**Results for point defects in crystals that contain silicon: gap between filled and empty levels and maximum atomic spin moment**

We ran AM05 calculations in Quantum ESPRESSO 7.5 for 11 point defects in crystals that contain silicon, and the table gives their gap between filled and empty levels and maximum atomic spin moment. The crystal structures had been relaxed with r2SCAN before these calculations.

| crystal | crystal structure | defect | gap between filled and empty levels (eV) | max. spin moment of an atom (μB) |
|---|---|---|---|---|
| Si5C3 | P-43m | C interstitial, cell of 33 atoms | 0.000 | 0.227 |
| Ru4SiGe3 | R3 | Co-doped, cell of 32 atoms | 0.000 | 0.786 |
| HfSiO4 | I4_1/amd | 25% Na | 0.000 | 0.383 |
| ZrSi3O8 | Cmmm | Si vacancy (site 2 of 2), cell of 23 atoms | 0.000 | 0.515 |
| Si4Ge | I-4m2 | Si vacancy (site 2 of 5), cell of 49 atoms | 0.000 | 0.004 |
| SiO2 | P3_221 | 16.7% Au | 0.082 | 0.205 |
| Zr3SiO8 | Cmmm | Nb-doped, cell of 24 atoms | 0.281 | 0.387 |
| Si2N2O | Cmc2_1 | Rh-doped, cell of 30 atoms | 0.456 | 0.389 |
| LaScSi2O7 | C2 | 14.3% N | 0.482 | 0.505 |
| Si3Ge3N8 | R3 | C-doped, cell of 28 atoms | 0.566 | 0.365 |
| SiGeN2O | P2_1 | 25% As | 0.617 | 0.309 |

With a maximum atomic spin moment of 0.383 μB for HfSiO4 with 25% Na and 0.389 μB for Rh-doped Si2N2O, the two are close in maximum atomic spin moment. Their gaps between filled and empty levels, 0.000 eV and 0.456 eV, are clearly apart. Sorting the crystals by maximum atomic spin moment leaves the gaps between filled and empty levels without a clear trend. For the 3 crystals that contain nitrogen, the mean gap between filled and empty levels is 0.546 eV. For all other crystals it is 0.106 eV.